The following table summarises calculated distance to the site's neighbours and maximum gap near the Fermi level for 10 point defects in crystals that contain titanium, obtained with PBE in CP2K.

```
crystal   crystal structure                                         defect  mean distance to neighbours (Å)  max. gap near the Fermi level (eV)
K2TiF6                P-3m1                     Tl-doped, cell of 27 atoms                             3.03                                4.08
HfTi2O6                  C2                     Zr-doped, cell of 36 atoms                             1.97                                3.69
KLaTi2O6               Amm2                     In-doped, cell of 30 atoms                             2.17                                2.52
TiSiN2O                  Cm                                          25% F                             1.95                                1.97
SrTiO3     cubic perovskite                     Ag-doped, cell of 40 atoms                             2.84                                1.85
HfTi3O8                P2/m                                        6.25% N                             2.04                                1.68
HfTiO4                 Pmma                                       12.5% Pd                             2.03                                1.30
BaTiO3                 Amm2  25% Ni, +1% biaxial strain in the (001) plane                             1.98                                1.25
Ti2Si3C5                R3m                                       16.7% In                             2.22                                1.07
TiCdAsP                 R3m                                        12.5% O                             2.55                                0.57
```

The two ends of the range in distance to the site's neighbours are marked by Tl-doped K2TiF6, with 3.03 Å, and by TiSiN2O with 25% F, with 1.95 Å. The maximum gap near the Fermi level and the distance to the site's neighbours do not appear to be related in any consistent way for these crystals. Taking the 7 crystals that contain oxygen as one group, their mean distance to the site's neighbours comes to 2.14 Å, against 2.60 Å for all other crystals in the table.